Here we collect 7 crystals of space group R3c. For each, the mean nearest-neighbour distance, net spin moment per atom and density were calculated with PBEsol, using VASP.

| crystal | mean nearest-neighbour distance (Å) | net moment per atom (μB) | density (g/cm³) |
|---|---|---|---|
| MnGeO3 | 1.920 | 0.00 | 5.9 |
| ScCrO3 | 1.977 | 0.00 | 4.7 |
| CrSnO3 | 2.009 | 0.00 | 6.6 |
| TiIrO3 | 1.981 | 0.17 | 9.1 |
| MnPbO3 | 2.026 | 0.60 | 9.2 |
| MnBiO3 | 2.048 | 0.80 | 8.6 |
| MnFeO3 | 1.915 | 1.40 | 5.6 |

The mean nearest-neighbour distance ranges from 1.915 Å for MnFeO3 up to 2.048 Å for MnBiO3. There is a general tendency for the density to be higher in crystals whose mean nearest-neighbour distance is larger.

An exception appears with ScCrO3 and MnGeO3. The density of ScCrO3 is lower (4.7 g/cm³, against 5.9 g/cm³ for MnGeO3), even though ScCrO3 has the larger mean nearest-neighbour distance (1.977 Å, against 1.920 Å). The mean nearest-neighbour distance of ScCrO3 (1.977 Å) is close to that of TiIrO3 (1.981 Å). Their density, however, is quite different, 4.7 g/cm³ for ScCrO3 and 9.1 g/cm³ for TiIrO3.